Computed change in volume per atom and substitution energy for chlorine-doped crystals

This table contains change in volume per atom and substitution energy of 11 chlorine-doped crystals, computed at the PBEsol level with the unnamed code.

| crystal | crystal structure | defect | change in volume (%) | substitution energy (eV) |
|---|---|---|---|---|
| GeSnO4 | P2/c | Cl-doped, cell of 24 atoms | 7.4 | 4.2 |
| PbO2 | Pa-3 | Cl-doped, cell of 24 atoms | 4.9 | 0.8 |
| BaSrTi2O6 | R3m | Cl-doped, cell of 30 atoms | 3.7 | 3.0 |
| ZnHgS2 | P6_3mc | Cl-doped, cell of 32 atoms | 2.7 | 0.6 |
| Fe2SeO | Cmmm | Cl-doped, cell of 32 atoms | 2.3 | 2.8 |
| K3Ta2NbO9 | P4/mmm | Cl-doped, cell of 60 atoms | 1.9 | 3.0 |
| PtS | P4_2/mmc | Cl-doped, −0.75% biaxial strain in the (001) plane, cell of 32 atoms | 0.7 | 1.7 |
| In3SbTe2 | Immm | Cl-doped, cell of 30 atoms | 0.0 | -0.6 |
| Ti5Se4 | I4/m | Cl-doped, cell of 27 atoms | -0.9 | 0.6 |
| TlAg2I3 | Cmcm | Cl-doped, cell of 24 atoms | -1.0 | -0.2 |
| Th2SbIO2 | P4mm | Cl-doped, cell of 24 atoms | -1.7 | -0.9 |

Crystals with a higher substitution energy mostly have a larger change in volume per atom as well. Not all crystals follow this pattern. For Cl-doped K3Ta2NbO9, the substitution energy is 3.0 eV and thus higher than the 0.8 eV of Cl-doped PbO2, while the change in volume per atom of Cl-doped K3Ta2NbO9 (1.9 %) is smaller than that of Cl-doped PbO2 (4.9 %). Among the listed crystals, 6 contain oxygen. Their mean substitution energy is 2.1 eV, compared with 0.4 eV for the rest. The substitution energy is highest for Cl-doped GeSnO4 and lowest for Cl-doped Th2SbIO2, with values of 4.2 eV and -0.9 eV respectively.

Defect energies are given for neutral defects, with atoms exchanged with the pure elements.